Density of states near the Fermi level and formation energy of crystals that contain zinc

This table covers 14 crystals that contain zinc. For each, it gives the density of states near the Fermi level and formation energy, calculated with AM05 in SIESTA 5.4.2.

```
crystal             DOS within 0.2 eV of the Fermi level (states/eV per atom)  formation energy (eV/atom)
ZnCdCu2O4 (Pm)                                                          0.783                       -0.73
LaZnSn (Ima2)                                                           0.550                       -0.50
VZn3 (Cu3Au type)                                                       0.448                       -0.08
ZnTe (rock salt)                                                        0.445                       -0.12
Zn3GaN (Pm-3m)                                                          0.431                        0.27
ZnCu2Ge (Heusler)                                                       0.307                        0.07
ZnAl4Cu (I422)                                                          0.276                       -0.04
ZnAu (CsCl type)                                                        0.227                       -0.23
Zn3AsP (Cmme)                                                           0.191                        0.16
ZnCdSn2O4 (P4/mmm)                                                      0.168                       -0.92
ZnPbTe2 (R-3m)                                                          0.151                       -0.22
SrZnH4 (P4/mmm)                                                         0.118                        0.02
Zn2C (Pnnm)                                                             0.099                        0.66
MgZn2Hg2O5 (C2/m)                                                       0.075                       -1.16
```

We find no clear link between density of states near the Fermi level and formation energy in these crystals.